Crystals of space group Cm, calculated minimum optical phonon frequency, Young's modulus and Debye temperature

For 12 crystals of space group Cm, the minimum optical phonon frequency, Young's modulus and Debye temperature were calculated with r2SCAN using the unnamed plane-wave code. The results are given below. The mean atomic mass is not a calculated result but follows from the formula.

| crystal | min. optical phonon at Γ (cm⁻¹) | Young's modulus (GPa) | elastic Debye temperature (K) | mean atomic mass (u) |
|---|---|---|---|---|
| Zn2HgSeS2 | 37 | 69.0 | 249.41 | 79 |
| In4SbAsP2 | 40 | 73.5 | 254.25 | 90 |
| AlGaInAs3 | 67 | 99.1 | 322.19 | 73 |
| AlGaIn2AsP3 | 53 | 103.6 | 353.85 | 62 |
| Al4SbAsP2 | 74 | 110.4 | 424.45 | 46 |
| Y2HfGeO7 | 100 | 111.1 | 374.33 | 49 |
| HfTi2Pb3O9 | 40 | 114.5 | 315.96 | 69 |
| Ga4SbAsP2 | 58 | 116.7 | 362.13 | 67 |
| ScInN2 | 89 | 130.3 | 413.61 | 47 |
| Si10GeC | 112 | 177.5 | 645.05 | 30 |
| AlGaInN3 | 140 | 241.5 | 584.80 | 42 |
| B4SbAsP2 | 142 | 303.6 | 736.60 | 38 |

In most cases, a higher Debye temperature goes with a lower mean atomic mass. In4SbAsP2 and Zn2HgSeS2 run against this tendency: In4SbAsP2 has the higher Debye temperature (254.25 K against 249.41 K), yet its mean atomic mass is higher (90 u against 79 u). Down one group of the periodic table, the series B4SbAsP2 736.60 K, Al4SbAsP2 424.45 K, Ga4SbAsP2 362.13 K, In4SbAsP2 254.25 K shows a Debye temperature that falls step by step.